## A table of crystals of four elements with their bulk modulus and formation energy

Calculations with PET-OMat-S in UPET supply the bulk modulus and formation energy of 18 crystals of four elements, and these values make up the table below.

```
crystal             bulk modulus (GPa)  formation energy (eV/atom)
TaNbCoRu5 (Pmm2)                   254                      -0.142
TiCoRuW (P4mm)                     211                      -0.183
Hf4Sn2CN (P-3m1)                   144                      -0.940
ScHf3Ti4Si8 (Pm)                   142                      -0.774
Ni2PdSi4Ge (Pm)                    127                      -0.179
TiCoCuAg (P4mm)                    125                      -0.052
Zr3TiAl3Si (Pm)                    108                      -0.449
Ga3InAsN3 (Cm)                     106                      -0.082
InCo3PbS2 (R-3m)                    80                      -0.275
Mn2NiAuPb2 (R3m)                    74                       0.160
Ga4SbAs2N (Pmm2)                    63                      -0.148
Cd2HgSeS2 (P3m1)                    49                      -0.459
AlIn2SbAs2 (Imm2)                   49                      -0.218
Sn8Te4SeS3 (R-3m)                   46                      -0.346
AlGaInSb3 (Pmm2)                    42                      -0.121
MgCd5Te4Se2 (P3m1)                  37                      -0.574
PtSn3Se4S4 (C2/m)                   36                      -0.379
CsBa2PCl2 (P-6m2)                   23                      -1.776
```

Of the crystals in the table, TaNbCoRu5 has the highest bulk modulus, at 254 GPa, and CsBa2PCl2 the lowest, at 23 GPa. For these crystals, knowing the formation energy tells us little about the bulk modulus.

Whether each of these crystals can be made is not settled by calculations of this kind. Some of them exist only on paper.